Calculated mean nearest-neighbour distance and density of crystals of space group Cmcm that contain oxygen

The table below lists the mean nearest-neighbour distance and density of 17 crystals of space group Cmcm that contain oxygen, as I calculated them with PET-OMat-S in UPET 0.3.1.

```
crystal,mean nearest-neighbour distance (Å),density (g/cm³)
Gd3RuO7,2.10,7.7
MgHf2O5,2.02,7.1
TaFeO4,1.88,6.2
Ba2ZrTiO6,2.20,6.0
SrLaFeO4,2.14,5.9
Y2HfO5,2.12,5.8
WMoO6,1.84,5.4
TaSbO5,1.91,4.8
TaVO5,1.84,4.4
Al2O3,1.88,4.0
VCrO4,1.78,3.8
FePO4,1.61,3.7
Al2SiO5,1.79,3.5
MgCrO4,1.73,3.1
MgSO4,1.57,2.9
MgVO3,1.86,2.8
Na2FeO4,1.86,2.8
```

I find that a larger mean nearest-neighbour distance usually goes with a higher density here. I note MgVO3 and VCrO4 as one departure from the rule. The mean nearest-neighbour distance of MgVO3 (1.86 Å) is larger than that of VCrO4 (1.78 Å), and still its density, 2.8 g/cm³, is lower than 3.8 g/cm³. In mean nearest-neighbour distance, WMoO6 and MgVO3 are almost equal, at 1.84 Å and 1.86 Å. In density they are not, at 5.4 g/cm³ and 2.8 g/cm³.